Calculated degree of spin polarisation near the Fermi level, density of states near the Fermi level and maximum atomic spin moment of crystals of four elements

Calculations with VASP at the PBE+rVV10L level have now been completed for 10 crystals of four elements, and the table gives their degree of spin polarisation near the Fermi level, density of states near the Fermi level and maximum atomic spin moment. The crystal structures used here had been relaxed beforehand with PBE. Only the mean atomic mass does not come from the calculations, since it follows directly from the formula.

```
crystal      structure  degree of spin polarisation (%)  DOS within 0.2 eV of the Fermi level (states/eV per atom)  max. spin moment of an atom (μB)  mean atomic mass (u)
TiMnBiAs          P3m1                              7.1                                                      0.742                             3.288                 96.68
Mn6NiIrN2        Fm-3m                             26.4                                                      1.086                             2.734                 60.86
HfTiCrN3          Imm2                             21.6                                                      0.355                             2.359                 53.40
MnFe5Ge2Sn2         Cm                              5.8                                                      0.526                             2.208                 71.68
La2AlFeO6       P4/mmm                             56.9                                                      0.271                             2.105                 45.66
Mn6CoIrN2        Fm-3m                              5.8                                                      1.248                             1.913                 60.88
Sr2HfRuO6         C2/m                             99.0                                                      0.283                             1.399                 55.08
Hf3VCN3           Amm2                             11.8                                                      0.363                             0.972                 80.06
La2AlRuO6       P4/mmm                             30.8                                                      0.286                             0.591                 50.19
HfTiFe2H2         Amm2                             13.1                                                      0.760                             0.311                 56.68
```

The 3 crystals that contain oxygen have a mean degree of spin polarisation near the Fermi level of 62.2 %, and the others one of 13.1 %. Where the degree of spin polarisation near the Fermi level is higher, the mean atomic mass is usually lower. Against this trend, Sr2HfRuO6 has a higher degree of spin polarisation near the Fermi level than La2AlRuO6 (99.0 % and 30.8 %), but its mean atomic mass of 55.08 u is higher than the 50.19 u of La2AlRuO6. Hf3VCN3 and Mn6CoIrN2 also go against the tendency. Although the degree of spin polarisation near the Fermi level of Hf3VCN3 is higher (11.8 % against 5.8 %), its mean atomic mass of 80.06 u is higher than the 60.88 u found for Mn6CoIrN2. Whether each of these crystals can actually be made is not shown by such calculations. Some of them exist only on paper.